**Results for crystals that contain nickel: density and volume per atom**

The following 12 crystals that contain nickel are shown with density and volume per atom. The calculations used PET-OMat-S and were run in UPET 0.3.1. The mean atomic mass was not calculated with the other values. It is taken from the formula.

```
crystal,density (g/cm³),mean atomic mass (u),volume per atom (Å³)
NiAuSn6Bi2 (C2),8.84,139,26.030
NiPt (P3m1),15.61,127,13.498
NiW (Pmma),15.09,121,13.343
NiPt3SiGe3 (Pm),11.75,111,15.723
HfNi2 (I4/mmm),11.62,99,14.097
Co2NiIr (P2_1/m),12.84,92,11.928
InNi4 (P-6m2),8.85,70,13.121
Co2NiCu2 (P3m1),9.00,61,11.200
FeCoNi (P3m1),8.66,58,11.089
Ni6SiGe (P4/mmm),8.52,57,11.030
La2NiSnO6 (P4/mmm),7.00,55,13.075
TiNiO3 (R-3),4.95,31,10.372
```

A larger volume per atom goes with a higher mean atomic mass in most cases here. NiPt3SiGe3 and NiPt go against this. The volume per atom of NiPt3SiGe3 is larger, 15.723 Å³ against 13.498 Å³. Yet its mean atomic mass is lower, 111 u against 127 u.

HfNi2 against NiW is a further exception. For HfNi2 the volume per atom is 14.097 Å³, for NiW it is 13.343 Å³, so HfNi2 has the larger volume per atom. The mean atomic mass of HfNi2 is 99 u, which is lower than 121 u. For volume per atom, NiW and InNi4 are close, at 13.343 Å³ and 13.121 Å³. For mean atomic mass they are far apart, at 121 u and 70 u. NiAuSn6Bi2 has the largest volume per atom in the table, 26.030 Å³. TiNiO3 has the smallest volume per atom, 10.372 Å³.